What follows are the calculated elastic constant C11, net spin moment per atom and transverse speed of sound of 9 crystals of two elements. The method was PBE, and the program was VASP.

\begin{tabular}{lrrrr}
\hline
crystal & structure & C11 (GPa) & net moment per atom (μB) & transverse speed of sound (km/s) \\
\hline
CoCl2 & I-42d & 12 & 1.000 & 1.36 \\
PrCd3 & Fm-3m & 56 & 0.602 & 1.38 \\
MnSe & wurtzite & 69 & 2.500 & 1.76 \\
EuO & rock salt & 201 & 3.473 & 2.72 \\
Ni2Pd & CdI2 type & 295 & 0.546 & 2.78 \\
PrMg3 & Fm-3m & 61 & 0.611 & 2.80 \\
Co3Pd & Cu3Au type & 267 & 1.368 & 3.13 \\
Co3Mo & Cu3Au type & 394 & 0.186 & 3.80 \\
CeB6 & Pm-3m & 483 & 0.101 & 4.93 \\
\hline
\end{tabular}

CeB6 has the highest elastic constant C11 in the table. The lowest belongs to CoCl2. As a rule, the elastic constant C11 is higher where the transverse speed of sound is higher.

PrMg3 and EuO go against this tendency. PrMg3 has the higher transverse speed of sound, 2.80 km/s against 2.72 km/s. Yet its elastic constant C11 is lower, 61 GPa against 201 GPa. Take Ni2Pd and PrMg3. Their transverse speed of sound is almost equal, at 2.78 km/s and 2.80 km/s. Yet the elastic constant C11 is 295 GPa for one and 61 GPa for the other.